Films with (001) faces that contain platinum: surface energy and mean nearest-neighbour distance

The table lists surface energy and mean nearest-neighbour distance for 14 films with (001) faces that contain platinum, calculated with MEAM in LAMMPS 22 Jul 2025.

```
crystal	crystal structure	film	surface energy (J/m²)	mean nearest-neighbour distance (Å)
Ni3Pt(001)	C2/m	8.5 Å	1.70	2.48
AlPt(001)	P2_13	9.8 Å	1.40	2.50
Cu4Pt(001)	Immm	6.6 Å	1.36	2.50
Ni2Pt(001)	P2/m	12.5 Å	1.59	2.51
Ni3Pt2(001)	C2/m	12.4 Å	2.04	2.51
Cu5Pt(001)	P2/m	12.5 Å	1.09	2.55
Cu2Pt(001)	I4/mmm	19.6 Å	1.18	2.58
CoPt(001)	P2/m	6.5 Å	1.98	2.58
NiPt3(001)	C2/c	8.9 Å	1.66	2.65
TiPt8(001)	I4/mmm	3.9 Å	2.50	2.69
VPt2(001)	Immm	16.8 Å	2.91	2.69
Pt2Mo(001)	Immm	8.3 Å	2.64	2.69
PtMo(001)	Pmma	14.7 Å	2.15	2.72
Pt(001)	fcc	7.9 Å	2.27	2.74
```

In general, where the mean nearest-neighbour distance is larger, the surface energy is higher too. The tendency does not hold for Cu5Pt(001) compared with Ni3Pt(001). Although the mean nearest-neighbour distance of Cu5Pt(001) is larger (2.55 Å against 2.48 Å), its surface energy, 1.09 J/m², is lower than the 1.70 J/m² of Ni3Pt(001). Surface energy ranges from 1.09 J/m² for Cu5Pt(001) to 2.91 J/m² for VPt2(001).